None of the numbers in this table were measured. They are the formation energy, shear modulus and density of 13 crystals of two elements, computed with rev-vdW-DF2 in VASP. One column is different in kind: the mean atomic mass is simply worked out from the formula of each crystal.

```
crystal  structure  mean atomic mass (u)  formation energy (eV/atom)  shear modulus (GPa)  density (g/cm³)
InN      NiAs type                 64.41                      0.3261                   37            8.094
SiC         P6_3mc                 20.05                     -0.2862                  187            3.187
PbO         Pmn2_1                111.60                     -1.2206                    7            9.720
HgF         I4/mmm                109.79                     -1.2335                   15            9.711
GeS           Pnma                 52.34                     -0.3976                   23            4.176
GeSe          Pnma                 75.80                     -0.2470                   19            5.336
InSe           R3m                 96.90                     -0.4835                   14            5.386
MoSe2     P6_3/mmc                 84.63                     -0.6825                   35            6.855
HgSe          Pnma                139.78                     -0.1034                    9            8.541
InN       wurtzite                 64.41                     -0.0121                   51            6.756
GeTe          Pnma                100.11                     -0.0914                   35            6.150
NiCl2    CdI2 type                 43.20                     -0.7614                   17            3.701
TiSe2     P6_3/mmc                 68.60                     -1.0237                   16            5.186
```

As a rule of thumb, the shear modulus runs against the mean atomic mass here. A crystal whose mean atomic mass is higher mostly has a shear modulus that is lower. The tendency does not hold everywhere. Compared with TiSe2, GeTe has a higher mean atomic mass (100.11 u against 68.60 u) but a higher shear modulus (35 GPa against 16 GPa). No crystal here exceeds SiC in shear modulus, which reaches 187 GPa, and none falls below PbO, at 7 GPa. Along GeS 23 GPa, GeSe 19 GPa, GeTe 35 GPa, which differ only in one element from the same group, the shear modulus neither rises nor falls all the way through.